We consider 13 crystals that contain lanthanum. Their formation energies were calculated with SIESTA 5.4.2 at the PBEsol level and are listed below. The mean atomic mass is included for reference. It is derived from the formula, not from the calculations.

| crystal | structure | mean atomic mass (u) | formation energy (eV/atom) |
|---|---|---|---|
| LaScO3 | R-3c | 46.37 | -3.7159 |
| LaYScAlO6 | R3 | 39.57 | -3.6785 |
| La2LuScO6 | P-6m2 | 59.37 | -3.6228 |
| LaLuAl2O6 | P-3m1 | 46.38 | -3.2391 |
| La2ZrZnO6 | Fm-3m | 53.04 | -3.0277 |
| LaS | rock salt | 85.48 | -2.3223 |
| LaN | rock salt | 76.46 | -1.6180 |
| LaRh2Ge2 | I4/mmm | 98.00 | -0.8990 |
| LaSn2 | Cmmm | 125.44 | -0.7065 |
| LaAuPb | P6_3mc | 181.03 | -0.6799 |
| Li4La4Si5Ge | Cm | 56.89 | -0.6596 |
| LaAg2 | Imma | 118.22 | -0.2652 |
| LaMn4Zn8 | I4/mmm | 67.82 | 0.0091 |

The formation energy ranges from -3.7159 eV/atom for LaScO3 to 0.0091 eV/atom for LaMn4Zn8. On the whole, the crystals with the higher formation energy are also those with the higher mean atomic mass. An exception is Li4La4Si5Ge. Its formation energy of -0.6596 eV/atom exceeds the -2.3223 eV/atom of LaS, but its mean atomic mass, 56.89 u, is lower than that of LaS, 85.48 u.